Computed work function and net spin moment per atom, films that contain carbon

For 11 films that contain carbon, the table shows work function and net spin moment per atom. These are results of PBEsol calculations run in GPAW.

```
crystal          crystal structure                     film  work function (eV)  net moment per atom (μB)
Ta6Cr4C5(11-20)                  –   8 Å, Cr at the surface               4.266                      0.40
Zr3VW2C6(11-20)                  –    9 Å, V at the surface               3.509                      0.07
Fe2C(001)                     Pnnm                    7.0 Å               4.624                      1.15
TaV3C2(10-10)                    –  10 Å, Ta at the surface               3.829                      0.02
Co2C(100)                     Pnnm                    4.3 Å               4.890                      0.48
VC(11-20)                  WC type                    7.0 Å               3.841                      0.00
NbV3C2(10-10)                    –  10 Å, Nb at the surface               3.454                      0.01
TaCrC2(10-10)                 R-3m                    4.4 Å               4.229                      0.15
NbCrC2(001)                      –   9 Å, Cr at the surface               4.731                      0.41
MnCoTeC(100)                Pmn2_1                    4.4 Å               4.616                      0.60
Nb4V2C3(10-10)                   –    8 Å, V at the surface               3.469                      0.30
```

As a rule, though with exceptions, a crystal with a larger work function here also has a larger net spin moment per atom. VC(11-20) goes against this. Its work function is larger than that of Nb4V2C3(10-10) (3.841 eV against 3.469 eV), yet its net spin moment per atom is smaller (0.00 μB against 0.30 μB).

For Fe2C(001) and MnCoTeC(100) the work function is nearly equal, 4.624 eV against 4.616 eV, whilst the net spin moment per atom is 1.15 μB against 0.60 μB. At the top of the range in net spin moment per atom stands Fe2C(001), with 1.15 μB. At the bottom stands VC(11-20), with 0.00 μB.